Lattice parameter a, density and formation energy for a set of crystals of space group R-3c

Using MS1 in VASP 6.6.1, we obtained the lattice parameter a, density and formation energy of 6 crystals of space group R-3c. The table shows them.

| crystal | a (Å) | density (g/cm³) | formation energy (eV/atom) |
|---|---|---|---|
| TiAl5 | 5.03 | 3.11 | -0.2223 |
| NbAl5 | 5.05 | 3.88 | -0.2649 |
| Al5Mo | 4.93 | 4.16 | -0.2425 |
| LaAlSe3 | 7.18 | 5.56 | -1.4033 |
| Al5W | 4.91 | 5.78 | -0.1551 |
| LaAlO3 | 5.38 | 6.48 | -3.4769 |

For lattice parameter a, LaAlSe3 stands at the top with 7.18 Å. Al5W stands at the bottom with 4.91 Å. A trend links the two properties. When the formation energy is higher, the lattice parameter a is usually smaller. Compare TiAl5 with Al5Mo. The formation energy of TiAl5 is higher, at -0.2223 eV/atom against -0.2425 eV/atom. But its lattice parameter a is larger, at 5.03 Å against 4.93 Å.